Table of substitution energy and change in volume per atom for point defects in crystals that contain gallium

We calculate the substitution energy and change in volume per atom of 11 point defects in crystals that contain gallium with HSE06, using the unnamed code, and collect the results below.

```
crystal      crystal structure                      defect  substitution energy (eV)  change in volume (%)
GaP                zinc blende   B-doped, cell of 54 atoms                     1.444                 -1.86
Ga4SnSb2Se               I-42m  As-doped, cell of 40 atoms                    -0.366                 -1.15
Ti2GaC                P6_3/mmc  Si-doped, cell of 32 atoms                    -0.165                 -0.86
Ta2GaC                P6_3/mmc   W-doped, cell of 32 atoms                     1.396                 -0.40
MgGa3Ni4                  R-3m  Si-doped, cell of 32 atoms                    -0.246                 -0.39
SrGa2Au2                  Cmme  Al-doped, cell of 30 atoms                    -0.205                 -0.37
Sc4GaPt3                  R-3m  Si-doped, cell of 32 atoms                     0.211                 -0.34
Ga3InP4                   Amm2  Cd-doped, cell of 32 atoms                     1.432                 -0.19
Ga2In5As5P2                R3m  Ge-doped, cell of 42 atoms                     1.855                  0.67
GaPt5P                  P4/mmm  Cd-doped, cell of 28 atoms                     0.748                  1.03
Ga5Ni                   I4/mcm  Pt-doped, cell of 24 atoms                    -1.057                  2.13
```

These results do not tie the substitution energy to the change in volume per atom in any consistent way. Ge-doped Ga2In5As5P2 has the highest substitution energy in the table, at 1.855 eV, and Pt-doped Ga5Ni the lowest, at -1.057 eV.

All defects are neutral, and their energies refer to atoms exchanged with the pure elements.